**Point defects in crystals that contain indium and their calculated distance to the site's neighbours and change in volume per atom**

The distance to the site's neighbours and change in volume per atom of 17 point defects in crystals that contain indium, calculated at the PET-MAD-S 1.6 level with UPET 0.3.1, are listed in the table.

| crystal | crystal structure | defect | mean distance to neighbours (Å) | change in volume (%) |
|---|---|---|---|---|
| GaInPt | half-Heusler | Sn-doped, cell of 24 atoms | 2.73 | 1.36 |
| InPt5P | P4/mmm | Cd-doped, cell of 28 atoms | 2.86 | -0.05 |
| InTe | I4/mcm | 6.25% Se, +1% biaxial strain in the (001) plane | 2.64 | -0.49 |
| InB3Sb2P2 | Pm | 12.5% Se | 2.00 | -0.16 |
| Al2GaInSb4 | P3m1 | Pb-doped, cell of 32 atoms | 2.90 | 0.80 |
| GaInAsN | R3m | Hg-doped, cell of 28 atoms | 2.44 | 0.49 |
| InN | rock salt | 25% O | 2.34 | 2.36 |
| In3Au2Sn | R3m | Bi-doped, cell of 24 atoms | 2.96 | 1.39 |
| AlGaInSb3 | P3m1 | Pb-doped, +1% biaxial strain in the (0001) plane, cell of 24 atoms | 2.93 | 0.78 |
| ScAlInAs3 | P3m1 | 8.33% C | 2.42 | -3.08 |
| Al2In2AsP3 | Pmm2 | Zn-doped, cell of 32 atoms | 2.40 | -0.16 |
| GaInP2 | R3m | Hg-doped, cell of 28 atoms | 2.50 | -0.27 |
| GaIn2Sb3 | Imm2 | Se-doped, cell of 30 atoms | 2.74 | -0.47 |
| In5As2P3 | R3m | Sb-doped, cell of 30 atoms | 2.76 | 1.42 |
| AlInAsP | Pm | Mg-doped, cell of 24 atoms | 2.52 | -0.61 |
| In2SbP | R3m | Te-doped, cell of 28 atoms | 2.88 | 0.57 |
| Ti3In | P6_3/mmc | Ag-doped, cell of 24 atoms | 2.91 | -1.12 |

Within this table, the distance to the site's neighbours shows no systematic dependence on the change in volume per atom. The largest distance to the site's neighbours is found for Bi-doped In3Au2Sn (2.96 Å), the smallest for InB3Sb2P2 with 12.5% Se (2.00 Å).